This table holds shear modulus, mean nearest-neighbour distance and bulk modulus of 9 crystals that contain copper, each computed with SevenNet-l3i5 using SevenNet 0.13.0.

| crystal | structure | shear modulus (GPa) | mean nearest-neighbour distance (Å) | bulk modulus (GPa) |
|---|---|---|---|---|
| MgCu3O4 | Pm | 15.2 | 1.94 | 88.85 |
| GaCuO2 | R3m | 18.6 | 1.91 | 100.91 |
| Ni2CuAgSn4 | P2/m | 21.6 | 2.60 | 76.20 |
| InCuAu | Cmcm | 13.8 | 2.74 | 97.44 |
| CrCuF4 | Cmmm | 12.0 | 2.00 | 53.05 |
| BaCuIrAs2 | I-4m2 | 21.0 | 2.66 | 66.48 |
| Cu2Ir2W3Mo | Pm | 64.8 | 2.69 | 268.95 |
| AlInCu2O4 | P312 | 52.6 | 1.91 | 150.40 |
| Cu2SiO4 | I4_1/amd | 41.3 | 1.74 | 84.32 |

The mean nearest-neighbour distance is largest for InCuAu and smallest for Cu2SiO4, at 2.74 Å and 1.74 Å. No clear link between the mean nearest-neighbour distance and the shear modulus is visible here. For MgCu3O4 and AlInCu2O4 the mean nearest-neighbour distance is close, 1.94 Å against 1.91 Å, while the shear modulus clearly differs, 15.2 GPa against 52.6 GPa.